For 9 crystals that contain calcium we calculated the linear thermal expansion coefficient at 300 K, entropy at 298 K and density with PBEsol, using Quantum ESPRESSO, and the results are collected in the following table.

| crystal | linear thermal expansion at 300 K (×10⁻⁶/K) | entropy at 298 K (J/(K·mol of atoms)) | density (g/cm³) |
|---|---|---|---|
| Sr3Ca (Cu3Au type) | 21.2 | 51 | 2.571 |
| Ca2MgC3N6 (C2/m) | 10.1 | 17 | 2.388 |
| CaPb3 (Cu3Au type) | 20.8 | 52 | 9.534 |
| Ca3TlCd2 (P-3m1) | 19.8 | 46 | 5.627 |
| SrCa3 (Cu3Au type) | 20.9 | 45 | 1.996 |
| SrCaO2 (P4/mmm) | 14.8 | 25 | 4.335 |
| CaPb (P4/mmm) | 23.9 | 47 | 7.175 |
| CaTl3 (Cu3Au type) | 27.4 | 55 | 10.105 |
| Ca3Tl2Cd (P-3m1) | 20.0 | 47 | 6.483 |

The entropy at 298 K and the linear thermal expansion coefficient at 300 K mostly rise together here. CaPb3 and CaPb go against this. Although CaPb3 has the higher entropy at 298 K of the two, 52 J/(K·mol of atoms) against 47 J/(K·mol of atoms), its linear thermal expansion coefficient at 300 K is smaller, 20.8 ×10⁻⁶/K against 23.9 ×10⁻⁶/K. The linear thermal expansion coefficient at 300 K spans from 10.1 ×10⁻⁶/K for Ca2MgC3N6 to 27.4 ×10⁻⁶/K for CaTl3.